### Calculated band gap, lattice parameter a and maximum zone-centre phonon frequency without LO shift across crystals of space group P-3m1 that contain silicon

Below are 6 crystals of space group P-3m1 that contain silicon. For each one the table gives the band gap, lattice parameter a and maximum zone-centre phonon frequency without LO shift, as calculated with r2SCAN in VASP 6.6.1.

```
crystal   band gap (eV)   a (Å)  max. phonon at Γ, no LO shift (cm⁻¹)
SiGe5               0.2  3.9627                                   399
Si5Ge               0.5  3.8719                                   513
SiSn                0.5  4.2435                                   458
SrSi2Ge2            0.0  4.3879                                   330
CaAl2Si2            0.0  4.1369                                   386
Rh3Si2              0.0  3.9701                                   367
```

On the whole, band gap and maximum zone-centre phonon frequency without LO shift go together here: where the band gap is larger, the maximum zone-centre phonon frequency without LO shift is usually higher too. The highest maximum zone-centre phonon frequency without LO shift in the table belongs to Si5Ge (513 cm⁻¹). The lowest maximum zone-centre phonon frequency without LO shift belongs to SrSi2Ge2 (330 cm⁻¹).